The table lists the maximum zone-centre phonon frequency without LO shift and volume per atom of 17 crystals of space group P-4m2, all calculated with PET-OMat-S in UPET 0.3.1.

| crystal | max. phonon at Γ, no LO shift (cm⁻¹) | volume per atom (Å³) |
|---|---|---|
| ZnSnSb2 | 185.3 | 32.78 |
| MnFeNi4Pd2 | 255.4 | 12.44 |
| Hf2TiVO8 | 678.1 | 10.63 |
| TiNb2Co8Mo | 364.3 | 12.37 |
| Mg2TeS | 291.7 | 28.28 |
| HfTi2VO8 | 691.8 | 12.28 |
| Mn3Co3Ni2N2 | 631.5 | 10.38 |
| YCuS2 | 306.8 | 23.30 |
| K2Cd2I3Cl3 | 251.3 | 39.09 |
| SiGe3 | 382.2 | 22.87 |
| InBP2 | 617.8 | 18.05 |
| AlPN2 | 586.4 | 10.86 |
| Ta2GeSnO8 | 665.6 | 11.43 |
| Mg3CdO4 | 601.5 | 13.35 |
| Fe2Ni3Pt3 | 243.0 | 13.00 |
| MnTlCuN2 | 530.4 | 16.20 |
| ZrHf4TiSi2O16 | 983.1 | 11.97 |

- At the top of the volume per atom range stands K2Cd2I3Cl3 with 39.09 Å³. At the bottom stands Mn3Co3Ni2N2 with 10.38 Å³.
- In most pairs of crystals, the one with the higher maximum zone-centre phonon frequency without LO shift has the smaller volume per atom.
- InBP2 and TiNb2Co8Mo go against this tendency. InBP2 has the higher maximum zone-centre phonon frequency without LO shift (617.8 cm⁻¹ against 364.3 cm⁻¹), yet its volume per atom, 18.05 Å³, is larger than that of TiNb2Co8Mo, 12.37 Å³.
- For MnFeNi4Pd2 the maximum zone-centre phonon frequency without LO shift is 255.4 cm⁻¹ and the volume per atom 12.44 Å³. For K2Cd2I3Cl3 the values are 251.3 cm⁻¹ and 39.09 Å³, close in the first and clearly different in the second.
- Averaged over the 5 crystals that contain oxygen, the volume per atom is 11.93 Å³. The remaining crystals average 19.97 Å³.